So far, 11 rhenium-doped crystals have been calculated with r2SCAN in VASP, and their change in volume per atom and distance to the site's neighbours are listed in the table.

| crystal | crystal structure | defect | change in volume (%) | mean distance to neighbours (Å) |
|---|---|---|---|---|
| Ir3W | P6_3/mmc | Re-doped, cell of 24 atoms | -0.231 | 2.73 |
| MoP | WC type | Re-doped, cell of 36 atoms | -0.214 | 2.45 |
| NbCu3Se4 | P-43m | Re-doped, cell of 32 atoms | -0.037 | 2.40 |
| W2MoSi6 | C222 | Re-doped, cell of 36 atoms | -0.104 | 2.62 |
| CdTe | zinc blende | Re-doped, cell of 32 atoms | -0.974 | 2.60 |
| InN | wurtzite | Re-doped, cell of 48 atoms | 0.402 | 1.94 |
| MoN | P6_3mc | Re-doped, cell of 32 atoms | -0.099 | 2.17 |
| Si | diamond | Re-doped, cell of 32 atoms | 0.289 | 2.37 |
| CoWP | Pnma | Re-doped, cell of 24 atoms | -0.266 | 2.74 |
| CoSi2 | fluorite | Re-doped, cell of 24 atoms | 1.500 | 2.30 |
| IrO2 | P4_2/mnm | Re-doped, cell of 24 atoms | 0.556 | 1.96 |

As a rule, a larger distance to the site's neighbours goes along with a smaller change in volume per atom in this table. Against this trend, Re-doped Ir3W has a larger distance to the site's neighbours than Re-doped CdTe (2.73 Å and 2.60 Å), but its change in volume per atom of -0.231 % is larger than the -0.974 % of Re-doped CdTe.

In the comparison of Re-doped Si with Re-doped MoN, we found a further exception. Here Re-doped Si has the larger distance to the site's neighbours (2.37 Å versus 2.17 Å for Re-doped MoN), and still its change in volume per atom is larger (0.289 % versus -0.099 %). Among these crystals, Re-doped CoSi2 has the largest change in volume per atom (1.500 %) and Re-doped CdTe the smallest (-0.974 %).